# Results: maximum gap near the Fermi level and distance to the site's neighbours of point defects in crystals that contain indium

Listed below are 15 point defects in crystals that contain indium and their maximum gap near the Fermi level and distance to the site's neighbours, each computed in VASP with PBEsol.

```
crystal,crystal structure,defect,max. gap near the Fermi level (eV),mean distance to neighbours (Å)
AlGaIn2O6,R3,12.5% Zn,2.147,2.1351
Sc3InN4,Cmmm,"Al-doped, cell of 32 atoms",0.574,2.1624
Sc3In2N5,C2/m,"O-doped, cell of 30 atoms",1.482,2.3250
AlInAs2,P3m1,"Si-doped, cell of 36 atoms",0.305,2.4527
InCuO2,R-3m,"Sc-doped, cell of 28 atoms",0.681,2.1278
AlInO3,R32,12.5% Sn,2.174,2.1292
AlGaInAs3,Pmm2,"Cd-doped, cell of 24 atoms",0.220,2.6016
Y2ScInN4,R-3m,"Ca-doped, cell of 32 atoms",0.911,2.4226
Ga2InP3,I-4m2,6.67% Si,1.002,2.4556
ZnIn4CdS8,I-4m2,"Pb-doped, cell of 28 atoms",0.224,2.7525
Ga5InP6,Pmm2,"Si-doped, cell of 24 atoms",1.076,2.2813
AlGa2InAs4,Pm,12.5% Se,0.227,2.6192
Al2Ga2InAs5,R3m,"Mg-doped, cell of 30 atoms",0.260,2.5639
ScInO3,R3c,"Sn-doped, cell of 40 atoms",2.597,2.1552
CuInS2,P6_3/mmc,"Zn-doped, cell of 32 atoms",0.811,2.5172
```

The maximum gaps near the Fermi level range from 0.220 eV for Cd-doped AlGaInAs3 to 2.597 eV for Sn-doped ScInO3. The maximum gaps near the Fermi level roughly run against the distances to the site's neighbours, with the smaller maximum gaps near the Fermi level found mostly among the crystals of larger distance to the site's neighbours. A counterexample is O-doped Sc3In2N5, whose distance to the site's neighbours (2.3250 Å) is larger than that of Sc-doped InCuO2 (2.1278 Å) but whose maximum gap near the Fermi level (1.482 eV) is larger than the value for Sc-doped InCuO2 (0.681 eV). A further exception is found for Ga2InP3 with 6.67% Si and Al-doped Sc3InN4: Ga2InP3 with 6.67% Si has the larger distance to the site's neighbours (2.4556 Å against 2.1624 Å), yet its maximum gap near the Fermi level is larger than that of Al-doped Sc3InN4 (1.002 eV against 0.574 eV). For Sc-doped InCuO2 and AlInO3 with 12.5% Sn, the distances to the site's neighbours agree closely (2.1278 Å and 2.1292 Å), while the maximum gap near the Fermi level is 0.681 eV for the first and 2.174 eV for the second.